### Worked example: the band gap, density and mean nearest-neighbour distance of crystals of space group I-42d

For 9 crystals of space group I-42d, the band gap, density and mean nearest-neighbour distance were computed with PBE. The program used was Quantum ESPRESSO. The table summarises the results. The mean atomic mass given in the table is not a result of the calculations. It follows directly from the chemical formula.

| crystal | band gap (eV) | mean atomic mass (u) | density (g/cm³) | mean nearest-neighbour distance (Å) |
|---|---|---|---|---|
| InCuSe2 | 0.000 | 84 | 5.5 | 2.496 |
| HfSe2 | 2.002 | 112 | 5.2 | 2.530 |
| La2CdS4 | 1.760 | 74 | 5.1 | 2.751 |
| InCuTe2 | 0.000 | 108 | 5.7 | 2.673 |
| ZnCdTe2 | 0.783 | 108 | 5.5 | 2.729 |
| CuSnP2 | 0.000 | 61 | 4.7 | 2.351 |
| CdGeP2 | 0.614 | 62 | 4.4 | 2.418 |
| GaCuSe2 | 0.000 | 73 | 5.4 | 2.437 |
| AlCuSe2 | 0.824 | 62 | 4.6 | 2.434 |

Among these crystals, the density is highest for InCuTe2 and lowest for CdGeP2, with values of 5.7 g/cm³ and 4.4 g/cm³ respectively. When we compare density and mean atomic mass, we find that the two tend to rise together: a higher density mostly goes with a higher mean atomic mass. The tendency does not hold for every pair. Compare InCuSe2 and HfSe2: InCuSe2 has the higher density (5.5 g/cm³ against 5.2 g/cm³), while its mean atomic mass is lower (84 u against 112 u). HfSe2 is less dense than InCuSe2 even though its atoms are heavier. The reason is that they take up more room, with a volume per atom of 35.61 Å³ against 25.35 Å³. Density is the mean atomic mass divided by the volume per atom, so the larger volume more than offsets the heavier atoms. The series AlCuSe2 4.6 g/cm³, GaCuSe2 5.4 g/cm³, InCuSe2 5.5 g/cm³ is instructive. Only one element changes, moving down a group of the periodic table, and the density rises at every step.